## Results for point defects in crystals that contain chlorine: maximum gap near the Fermi level and maximum atomic spin moment

Below are the maximum gap near the Fermi level and maximum atomic spin moment for 8 point defects in crystals that contain chlorine. I obtained every value from LDA calculations run in SIESTA. I did not relax the structures in this step. They come from an earlier relaxation with r2SCAN.

| crystal | crystal structure | defect | max. gap near the Fermi level (eV) | max. spin moment of an atom (μB) |
|---|---|---|---|---|
| CdCl2 | – | Se-doped, sheet, cell of 36 atoms | 3.0 | 0.718 |
| CsClO3 | R3m | Se-doped, cell of 35 atoms | 4.4 | 0.237 |
| CsRbPdCl6 | F-43m | Rb vacancy, cell of 35 atoms | 1.1 | 0.048 |
| K3I2Cl | P-3m1 | Te-doped, cell of 24 atoms | 2.7 | 0.797 |
| KFeCl4 | P2_1/c | Cl vacancy (site 2 of 4), cell of 23 atoms | 1.1 | 3.754 |
| ZrTiP2Cl2 | – | Ga-doped, sheet, cell of 36 atoms | 1.1 | 0.260 |
| YClO | P4/nmm | N-doped, cell of 24 atoms | 3.9 | 0.711 |
| BaClF | P4/nmm | S-doped, cell of 24 atoms | 4.5 | 0.844 |

Knowing the maximum gap near the Fermi level of a crystal here tells me little about its maximum atomic spin moment.